For 9 crystals of space group P3m1, the volume per atom and formation energy given below were calculated with MACE-MPA-0, using MACE.

| crystal | volume per atom (Å³) | formation energy (eV/atom) |
|---|---|---|
| CdPbSe2 | 35.0 | -0.4973 |
| AlGa5Sb3P3 | 25.2 | -0.2494 |
| Mg6SeS5 | 23.9 | -1.3898 |
| Sc3ZrGaIn | 21.8 | -0.3905 |
| Ga6AsP5 | 21.3 | -0.4161 |
| Au7SiGe | 18.0 | 0.0929 |
| NiPdRuSi6 | 15.0 | -0.2887 |
| Ge2SnC3 | 14.0 | 0.6183 |
| WMoGeC | 12.8 | 0.0599 |

The formation energy ranges from -1.3898 eV/atom for Mg6SeS5 to 0.6183 eV/atom for Ge2SnC3. A higher formation energy tends to accompany a smaller volume per atom, though not in every case.

Contrary to this tendency, the volume per atom of AlGa5Sb3P3 (25.2 Å³) is larger than that of Ga6AsP5 (21.3 Å³), even though the formation energy of AlGa5Sb3P3 (-0.2494 eV/atom) is higher than that of Ga6AsP5 (-0.4161 eV/atom). The 3 crystals that contain germanium have a mean formation energy of 0.2570 eV/atom, the others a mean of -0.5386 eV/atom.